Below you'll find mean nearest-neighbour distance and minimum optical phonon frequency for 12 crystals with the Heusler structure. These are calculated values (r2SCAN, run in VASP).

```
crystal  mean nearest-neighbour distance (Å)  min. optical phonon at Γ (cm⁻¹)
Ba2AgSb                               3.6048                               56
Ca2AgSb                               3.2640                               63
Ca2AuAs                               3.1306                               69
Lu2MgAl                               3.1022                              102
CuAg2Sn                               2.8318                               73
FeRu2Bi                               2.7392                              173
MnNi2Hg                               2.6192                              164
V2RuMo                                2.6179                              200
Ru2SiAs                               2.5927                              155
MnAlFe2                               2.5259                              154
AlGaNi2                               2.4831                              166
VAlFe2                                2.4499                              257
```

Ba2AgSb has the largest mean nearest-neighbour distance in the table (3.6048 Å), and VAlFe2 has the smallest mean nearest-neighbour distance (2.4499 Å). The mean nearest-neighbour distance and the minimum optical phonon frequency tend to move in opposite directions here. Where the mean nearest-neighbour distance is larger, the minimum optical phonon frequency is usually lower. A case that breaks the pattern is FeRu2Bi. Its mean nearest-neighbour distance is larger than that of MnAlFe2 (2.7392 Å vs. 2.5259 Å), and still its minimum optical phonon frequency is higher, 173 cm⁻¹ against 154 cm⁻¹ for MnAlFe2. A similar mean nearest-neighbour distance doesn't mean a similar minimum optical phonon frequency here. AlGaNi2 and VAlFe2 have 2.4831 Å and 2.4499 Å, but 166 cm⁻¹ and 257 cm⁻¹.